## Calculated formation energy and minimum direct gap of crystals of space group R-3m

Listed below are 9 crystals of space group R-3m with their formation energy and minimum direct gap, all calculated with rev-vdW-DF2 using CP2K 2026.2.

```
crystal,formation energy (eV/atom),minimum direct gap (eV)
Ge8Te4SeS3,-0.2496,0.2
Bi2TeSe2,-0.3194,0.4
Pb8Te4SeS3,-0.5773,0.5
Mg3ZnSe4,-1.0057,1.0
NaInBr4,-1.1343,1.2
NaBiTe2,-0.5567,1.3
NaInCl4,-1.3613,2.1
SrCN2,-0.9527,3.9
NaInF4,-2.6323,4.0
```

Of all entries, NaInF4 has the largest minimum direct gap (4.0 eV) and Ge8Te4SeS3 the smallest minimum direct gap (0.2 eV). Most crystals with a higher formation energy show a smaller minimum direct gap. NaBiTe2 and Mg3ZnSe4 are one exception to this tendency: NaBiTe2 has the higher formation energy (-0.5567 eV/atom against -1.0057 eV/atom), yet its minimum direct gap is larger (1.3 eV against 1.0 eV). The tendency likewise fails for SrCN2 and NaInBr4. With -0.9527 eV/atom, SrCN2 exceeds NaInBr4 (-1.1343 eV/atom) in formation energy, yet the minimum direct gap of SrCN2 (3.9 eV) is larger than that of NaInBr4 (1.2 eV). For the 4 crystals that contain selenium, the mean minimum direct gap is 0.5 eV, against 2.5 eV for the rest.